### Calculated densities of states near the Fermi level of crystals of space group P-6m2 that contain nitrogen

Below are 6 crystals of space group P-6m2 that contain nitrogen. The densities of states near the Fermi level in the table come from LDA calculations run in GPAW. All geometries come from an earlier relaxation with r2SCAN. Unlike the other columns, the mean atomic mass comes from the formula, not from the calculations.

| crystal | DOS within 0.2 eV of the Fermi level (states/eV per atom) | mean atomic mass (u) |
|---|---|---|
| GaInN2 | 0.03 | 53.14 |
| TaVN2 | 0.11 | 64.98 |
| Ta2Nb2VN5 | 0.12 | 66.87 |
| TaNb2N3 | 0.11 | 68.13 |
| Ta2VRu2N5 | 0.63 | 68.50 |
| HfMoN2 | 0.44 | 75.61 |

There is a tendency for the density of states near the Fermi level to be higher where the mean atomic mass is higher. TaNb2N3 has a higher mean atomic mass than Ta2Nb2VN5 (68.13 u vs. 66.87 u), yet the density of states near the Fermi level of TaNb2N3 is lower: 0.11 states/eV per atom vs. 0.12 states/eV per atom. Compare TaNb2N3 and Ta2VRu2N5: almost equal in mean atomic mass (68.13 u vs. 68.50 u), yet the density of states near the Fermi level differs clearly (0.11 states/eV per atom vs. 0.63 states/eV per atom).